Below are the band gap and mean nearest-neighbour distance for 16 crystals that contain scandium. All values were calculated with PBEsol using GPAW.

```
crystal,structure,band gap (eV),mean nearest-neighbour distance (Å)
MgSc2Al,Heusler,0.0,2.9739
Sc2In,P6_3/mmc,0.0,2.9490
ScZrGa2,Pmmm,0.0,2.9050
Sc4ZnPb,P-6m2,0.0,2.8918
Sc2AgRh,P4/mmm,0.0,2.8415
ScNbGe2Te8,Cm,0.0,2.7173
Sc2Zn2CdPd,Amm2,0.0,2.7020
Sc2AsP,P4/mmm,0.0,2.6667
Li2Sc2Te3Se,R3m,1.0,2.6581
ScAuSi,half-Heusler,0.4,2.6518
LiScTeSe,R3m,0.9,2.6283
ScInSeS2,P2/m,0.0,2.5594
LiScSeS,P-6m2,0.8,2.5299
Sc2ZrHf5N2,Amm2,0.0,2.3582
Y2ScAlO6,P-6m2,3.1,2.0091
ScGa3O6,R3,3.2,1.9732
```

- For the mean nearest-neighbour distance, the extremes are MgSc2Al at 2.9739 Å and ScGa3O6 at 1.9732 Å.
- In most cases, a crystal with a larger band gap has a smaller mean nearest-neighbour distance.
- Against this tendency, Li2Sc2Te3Se has a larger band gap than Sc2ZrHf5N2 (1.0 eV against 0.0 eV) and still a larger mean nearest-neighbour distance (2.6581 Å against 2.3582 Å).